Calculated net spin moment per atom, electron affinity and band gap of films with (11-20) faces

Listed here are 8 films with (11-20) faces together with their net spin moment per atom, electron affinity and band gap. All values were obtained from r2SCAN calculations carried out in the unnamed plane-wave code.

| crystal | crystal structure | film | net moment per atom (μB) | electron affinity (eV) | band gap (eV) |
|---|---|---|---|---|---|
| LaGdO3(11-20) | – | 7 Å, La at the surface | 1.400 | 0.8 | 2.93 |
| Gd2O3(11-20) | – | 7 Å, Gd at the surface | 2.800 | 1.4 | 2.85 |
| GdScO3(11-20) | – | 7 Å, Sc at the surface | 1.400 | 2.1 | 3.17 |
| MnZn4Se5(11-20) | R3m | 6.1 Å | 0.500 | 4.0 | 1.50 |
| NaCrS2(11-20) | R-3m | 7.1 Å | 0.750 | 4.0 | 0.58 |
| NaCrSe2(11-20) | R-3m | 7.4 Å | 0.750 | 4.2 | 0.42 |
| CoAs2O6(11-20) | P-31m | 7.2 Å | 0.333 | 5.6 | 1.12 |
| MnNiF6(11-20) | R-3 | 4.9 Å | 0.625 | 8.0 | 0.37 |

Among these crystals, Gd2O3(11-20) shows the largest net spin moment per atom (2.800 μB), while CoAs2O6(11-20) shows the smallest (0.333 μB). A larger net spin moment per atom tends to go with a smaller electron affinity, although the relation is not strict. Against this tendency, the electron affinity of NaCrSe2(11-20) is larger than that of MnZn4Se5(11-20), 4.2 eV as opposed to 4.0 eV, even though NaCrSe2(11-20) has the larger net spin moment per atom of the two (0.750 μB as opposed to 0.500 μB). A mean net spin moment per atom of 1.867 μB is found for the 3 crystals that contain gadolinium, against 0.592 μB for all others in the table.